Point defects in crystals that contain indium: outward shift of the neighbours, defect formation energy and maximum shift of a host atom

Listed here are 10 point defects in crystals that contain indium together with their outward shift of the neighbours, defect formation energy and maximum shift of a host atom. The values were computed with PET-OMAD-S in UPET.

\begin{tabular}{lrrrrr}
\hline
crystal & crystal structure & defect & mean outward shift of neighbours (Å) & defect formation energy (eV) & max. shift of a host atom (Å) \\
\hline
GaInTe2 & R-3m & Te vacancy, cell of 27 atoms & -0.27 & 1.65 & 0.70 \\
InAgAu3 & P3m1 & Au vacancy (next to 3 Ag, 6 Au and 2 In), cell of 29 atoms & -0.14 & 0.40 & 0.52 \\
AlGaInSb3 & Cm & Ga vacancy, cell of 35 atoms & -0.39 & 2.10 & 0.51 \\
Ga5In3As8 & Amm2 & Ga vacancy (site 1 of 3), cell of 31 atoms & -0.32 & 2.88 & 0.45 \\
Ga2In2Sb3As & R3m & Ga vacancy (next to 1 As and 3 Sb), cell of 31 atoms & -0.27 & 2.31 & 0.44 \\
InAlSb2 & P-4m2 & In-on-Al antisite, cell of 32 atoms & 0.12 & 0.08 & 0.12 \\
Al2In2As3P & Fmm2 & P-on-Al antisite, cell of 40 atoms & -0.07 & 2.38 & 0.12 \\
Sc3In2N5 & C2/m & Sc-on-In antisite, cell of 30 atoms & -0.05 & -4.57 & 0.09 \\
YSc3InN5 & R3m & Y-on-Sc antisite (site 2 of 3), cell of 30 atoms & 0.07 & 0.55 & 0.08 \\
TaInSe2 & P-6m2 & In vacancy, cell of 35 atoms & -0.04 & 0.83 & 0.05 \\
\hline
\end{tabular}

The data indicate that a smaller outward shift of the neighbours is usually found alongside a larger maximum shift of a host atom. Compared with the Ga vacancy in AlGaInSb3, the Te vacancy in GaInTe2 has a larger maximum shift of a host atom, 0.70 Å against 0.51 Å. Its outward shift of the neighbours, however, is larger: -0.27 Å against -0.39 Å. For the 4 entries that contain gallium, the mean maximum shift of a host atom comes to 0.53 Å. The rest of the table averages 0.16 Å. Of all entries, the Te vacancy in GaInTe2 has the largest maximum shift of a host atom (0.70 Å) and the In vacancy in TaInSe2 the smallest (0.05 Å). With a maximum shift of a host atom of 0.52 Å, the Au vacancy in InAgAu3 is close to the Ga vacancy in AlGaInSb3 (0.51 Å). The outward shift of the neighbours of the two is nonetheless quite different, -0.14 Å for the Au vacancy in InAgAu3 and -0.39 Å for the Ga vacancy in AlGaInSb3. All defects are taken as neutral. Their energies are given for exchange of atoms with the pure elements.